### Point defects in crystals that contain copper: maximum shift of a host atom and density of states near the Fermi level

Below you will find 7 point defects in crystals that contain copper, each with its maximum shift of a host atom and density of states near the Fermi level as calculated in Quantum ESPRESSO with PBE.

| crystal | crystal structure | defect | max. shift of a host atom (Å) | DOS within 0.4 eV of the Fermi level (states/eV per atom) |
|---|---|---|---|---|
| Zr2CuOs | P4/mmm | Cu vacancy, cell of 31 atoms | 0.05 | 0.77 |
| Al5CuWMo | P4/mmm | Mo-on-Cu antisite, cell of 32 atoms | 0.05 | 0.36 |
| AlCuPt2 | Pmmm | Cu vacancy, +1% biaxial strain in the (100) plane, cell of 31 atoms | 0.06 | 0.27 |
| SrCaCu2O4 | P4/mmm | Ca-on-Sr antisite, cell of 32 atoms | 0.07 | 0.19 |
| Al2CuIr | Pmmm | Ir vacancy, −3% biaxial strain in the (100) plane, cell of 31 atoms | 0.11 | 0.31 |
| CaCuO2 | P4/mmm | Ca vacancy, cell of 31 atoms | 0.15 | 0.33 |
| CuS2 | Pa-3 | S interstitial, cell of 25 atoms | 0.93 | 0.43 |

The maximum shift of a host atom does not follow the density of states near the Fermi level in any obvious way in this set.